## Calculated band gaps of crystals of space group F-43m

For 12 crystals of space group F-43m we ran PBE0 calculations in VASP 6.6.1. The table shows the resulting band gaps. All structures used here were first relaxed with PBEsol. The mean atomic mass in the table is not a calculated result. It follows directly from the formula.

| crystal | mean atomic mass (u) | band gap (eV) |
|---|---|---|
| Mg4SiSnO8 | 26.57 | 5.706 |
| TiSiO4 | 23.32 | 6.635 |
| BaNaCeSbO6 | 51.82 | 4.774 |
| BaSrHfTiO6 | 54.73 | 4.745 |
| SrLiHfBiO6 | 57.80 | 4.038 |
| SnSiO4 | 35.13 | 5.629 |
| AlInAs2 | 72.91 | 2.180 |
| GaAlAs2 | 61.64 | 2.403 |
| HfGeO4 | 52.52 | 6.875 |
| InAlSb2 | 96.33 | 1.981 |
| Mg4SiGeO8 | 23.28 | 6.598 |
| CsRbMnF6 | 43.03 | 6.247 |

If you compare pairs of crystals, the one with the higher mean atomic mass mostly has the smaller band gap. Not every pair follows this. For HfGeO4 the mean atomic mass is 52.52 u and the band gap is 6.875 eV. For Mg4SiSnO8 they are 26.57 u and 5.706 eV. So the higher mean atomic mass here comes with the larger band gap. The band gap ranges from 1.981 eV for InAlSb2 up to 6.875 eV for HfGeO4.